**Summary of calculated substitution energy, change in volume per atom, distance to the site's neighbours and maximum gap near the Fermi level in point defects in crystals that contain barium**

We calculated the substitution energy, change in volume per atom, distance to the site's neighbours and maximum gap near the Fermi level of 19 point defects in crystals that contain barium with PBEsol, using the unnamed plane-wave code, and collect the results here.

| crystal | crystal structure | defect | substitution energy (eV) | change in volume (%) | mean distance to neighbours (Å) | max. gap near the Fermi level (eV) |
|---|---|---|---|---|---|---|
| BaYAgTe3 | Cmcm | Sr-doped, cell of 36 atoms | 0.38 | -0.734 | 3.58 | 0.583 |
| BaScCuSe3 | Cmcm | I-doped, cell of 36 atoms | 1.35 | 1.942 | 2.81 | 0.631 |
| BaLiP | P-62m | Ge-doped, cell of 27 atoms | 1.82 | 0.916 | 3.02 | 0.734 |
| Ba2In2O5 | Ima2 | Ge-doped, cell of 36 atoms | 0.31 | -2.300 | 1.99 | 0.941 |
| Ba3MoO6 | C2/m | Pb-doped, cell of 40 atoms | 3.42 | -1.082 | 2.50 | 1.413 |
| BaIn2O4 | P2_1/m | Si-doped, cell of 28 atoms | -0.91 | -1.816 | 1.87 | 1.839 |
| Ba3In2O5F2 | I4/mmm | Ti-doped, cell of 24 atoms | -3.60 | -0.709 | 1.94 | 1.955 |
| BaZnSO | Cmcm | La-doped, cell of 32 atoms | 0.56 | -1.467 | 2.52 | 2.032 |
| BaTiO3 | Pmm2 | F-doped, +0.8% biaxial strain in the (100) plane, cell of 40 atoms | -0.52 | 0.851 | 2.15 | 2.113 |
| Ba2ZrTiO6 | Fm-3m | Cl-doped, cell of 40 atoms | 3.80 | 3.120 | 2.34 | 2.303 |
| BaAl2Se2S2 | Cccm | P-doped, cell of 28 atoms | 2.95 | 0.148 | 2.35 | 2.360 |
| BaO | NiAs type | Rb-doped, cell of 36 atoms | 3.61 | 0.290 | 2.89 | 2.588 |
| Ba2ScNbO6 | Fm-3m | Sr-doped, cell of 40 atoms | 5.83 | 4.093 | 2.31 | 2.630 |
| Ba2LaTaO6 | R-3 | Ti-doped, cell of 40 atoms | 2.42 | -0.975 | 1.97 | 3.279 |
| BaWO4 | I4_1/a | S-doped, cell of 24 atoms | 3.09 | 4.440 | 2.19 | 3.385 |
| BaGeB2O6 | R-3 | S-doped, cell of 40 atoms | 3.89 | 3.077 | 1.82 | 3.436 |
| Ba2SiO4 | Pnma | Sn-doped, cell of 28 atoms | 5.69 | 5.181 | 1.95 | 3.500 |
| BaInBO3F2 | P-62c | Be-doped, cell of 48 atoms | 3.37 | 0.451 | 1.53 | 3.509 |
| Ba2LaSbO6 | R-3 | Mg-doped, cell of 40 atoms | 4.35 | -3.137 | 2.20 | 3.601 |

In this table, Mg-doped Ba2LaSbO6 has the largest maximum gap near the Fermi level, at 3.601 eV, and Sr-doped BaYAgTe3 the smallest, at 0.583 eV. If you sort the crystals by maximum gap near the Fermi level, the substitution energy mostly increases along with it, though a few crystals break the pattern. The trend does not hold for Ti-doped Ba3In2O5F2 and I-doped BaScCuSe3. With 1.955 eV against 0.631 eV, Ti-doped Ba3In2O5F2 has the larger maximum gap near the Fermi level, and still its substitution energy, at -3.60 eV, is lower than that of I-doped BaScCuSe3, at 1.35 eV. The 15 crystals that contain oxygen have a mean maximum gap near the Fermi level of 2.568 eV, and the others one of 1.077 eV. Defects are taken as neutral, and atoms removed or added are exchanged with the pure elements.